For 8 films that contain rhodium I computed mean nearest-neighbour distance, density of states near the Fermi level and surface energy at the PBE level in SIESTA. The table gives the values.

```
crystal,crystal structure,film,mean nearest-neighbour distance (Å),DOS within 0.2 eV of the Fermi level (states/eV per atom),surface energy (J/m²)
AlRh(110),CsCl type,12.7 Å,2.56,0.329,1.90
Al4CuRh(100),I422,6.0 Å,2.49,0.607,1.63
RhIrO4(100),Cmmm,12.8 Å,1.96,0.684,1.68
MgRh(110),CsCl type,6.6 Å,2.67,0.954,1.66
RhO2(001),rutile,4.6 Å,1.90,1.060,2.17
Rh3W(0001),P6_3/mmc,6.5 Å,2.64,1.468,2.59
RhRu(11-20),R-3m,8.0 Å,2.58,1.541,2.77
PtRh(10-10),R-3m,4.7 Å,2.60,1.969,2.11
```

Crystals with a higher density of states near the Fermi level mostly have a higher surface energy as well. An exception is MgRh(110): its density of states near the Fermi level (0.954 states/eV per atom) is higher than that of AlRh(110) (0.329 states/eV per atom), yet its surface energy (1.66 J/m²) is lower than that of AlRh(110) (1.90 J/m²). I find the highest density of states near the Fermi level for PtRh(10-10) (1.969 states/eV per atom) and the lowest for AlRh(110) (0.329 states/eV per atom).